This table contains calculated minimum optical phonon frequency and estimated Vickers hardness for 11 crystals of space group R3m. Method: SevenNet-0. Code: SevenNet.

```
crystal	min. optical phonon at Γ (cm⁻¹)	estimated Vickers hardness (GPa)
Al7Sb2P5	33.21	4
Ge9Sn	23.00	2
Al5AsP2N2	55.79	5
Al2In3As4P	26.51	3
GaIn6N7	39.65	8
In4Sb2AsP	25.40	2
AlGaIn3P5	41.84	4
Ga5Sb2As2P	26.42	3
InB3Sb2P2	43.51	4
Al2Ga5As6P	32.36	4
AlGa4SbAs4	31.59	3
```

Of the crystals listed, Al5AsP2N2 has the highest minimum optical phonon frequency (55.79 cm⁻¹) and Ge9Sn the lowest (23.00 cm⁻¹). The table shows a broad positive relation between minimum optical phonon frequency and estimated Vickers hardness: a higher minimum optical phonon frequency usually accompanies a higher estimated Vickers hardness. A deviation: InB3Sb2P2 has minimum optical phonon frequency 43.51 cm⁻¹ and estimated Vickers hardness 4 GPa, while GaIn6N7 has minimum optical phonon frequency 39.65 cm⁻¹ and estimated Vickers hardness 8 GPa. Although the minimum optical phonon frequency of InB3Sb2P2 is higher, its estimated Vickers hardness is lower.